## Band gap and mean nearest-neighbour distance of crystals of four elements: calculated values

Listed below are 19 crystals of four elements with their band gap and mean nearest-neighbour distance, calculated in the unnamed plane-wave code at the r2SCAN+rVV10+SOC level.

```
crystal,structure,band gap (eV),mean nearest-neighbour distance (Å)
PbBi2Te2S2,R-3m,0.2,3.0021
Zr10CuAuSn6,P-31m,0.0,2.8581
ZnPbTeSe,R3m,0.9,2.6837
LaCuAuGe2,I-4m2,0.0,2.6676
TaNbAl10Pt4,Cmmm,0.0,2.6049
CaCdPF,P4/nmm,1.6,2.5173
NbWMo2S8,P-6m2,0.0,2.4217
MgBePb2As4,I-4,0.0,2.4184
KMg2GaS4,I-42m,3.3,2.4152
MgBeGe2As4,I-4,0.8,2.3596
Mg2GaAgS4,I-42m,2.6,2.3521
MgBeSi2As4,I-4,1.3,2.3473
Mg2GaAuS4,I-42m,1.8,2.3456
LiMg2GaS4,I-42m,3.8,2.3416
YSc2In2N5,Imm2,1.4,2.2814
YSc2Ga2N5,Imm2,1.2,2.1744
YSc2Al2N5,Imm2,0.9,2.1343
PbH9C3Cl,P2_1/m,4.0,1.2801
SiH9C3Cl,P2_1/m,6.4,1.2195
```

Of all entries, PbBi2Te2S2 has the largest mean nearest-neighbour distance (3.0021 Å) and SiH9C3Cl the smallest mean nearest-neighbour distance (1.2195 Å). Crystals with a larger band gap tend to have a smaller mean nearest-neighbour distance. Compared with YSc2Al2N5, KMg2GaS4 has a larger band gap (3.3 eV against 0.9 eV) but a mean nearest-neighbour distance that is larger (2.4152 Å against 2.1343 Å). This pair runs against the tendency. In the series YSc2Al2N5 2.1343 Å, YSc2Ga2N5 2.1744 Å, YSc2In2N5 2.2814 Å, one element moves down a group of the periodic table, and the mean nearest-neighbour distance rises at every step.